## Table of crystals that contain manganese with their degree of spin polarisation near the Fermi level and net spin moment per atom

For 9 crystals that contain manganese, the table gives degree of spin polarisation near the Fermi level and net spin moment per atom. Everything in it was computed with LDA in CP2K 2026.2. The crystal structures were relaxed beforehand with a different method, rev-vdW-DF2. The mean atomic mass is taken from the formula, not from any of the calculations.

```
crystal,degree of spin polarisation (%),net moment per atom (μB),mean atomic mass (u)
MnBiO3 (R3c),100.00,0.800,62
MnNiTe2 (R3m),33.47,0.863,92
MnNiSe2 (R3m),52.33,0.821,68
Mn2Sb2Te5 (P-3m1),22.14,1.093,110
MnBiO3 (cubic perovskite),0.52,0.752,62
MnBiO3 (P4mm),67.71,0.788,62
TiMnSe3 (R3m),48.08,0.924,68
VMnBr2N2 (P-6m2),6.68,0.832,49
MnInPCl (R3m),16.75,0.755,59
```

- At the top end for net spin moment per atom is Mn2Sb2Te5 with 1.093 μB. At the bottom is MnBiO3 (cubic perovskite) with 0.752 μB.
- Crystals with a larger net spin moment per atom mostly have a higher mean atomic mass as well, though not in every case.
- It doesn't hold for VMnBr2N2 and MnBiO3 (cubic perovskite). With 0.832 μB against 0.752 μB, VMnBr2N2 has the larger net spin moment per atom of the two, yet its mean atomic mass (49 u) is lower than that of MnBiO3 (cubic perovskite) (62 u).
- Taking the 3 crystals that contain oxygen as one group, their mean net spin moment per atom is 0.780 μB, while the other crystals average 0.881 μB.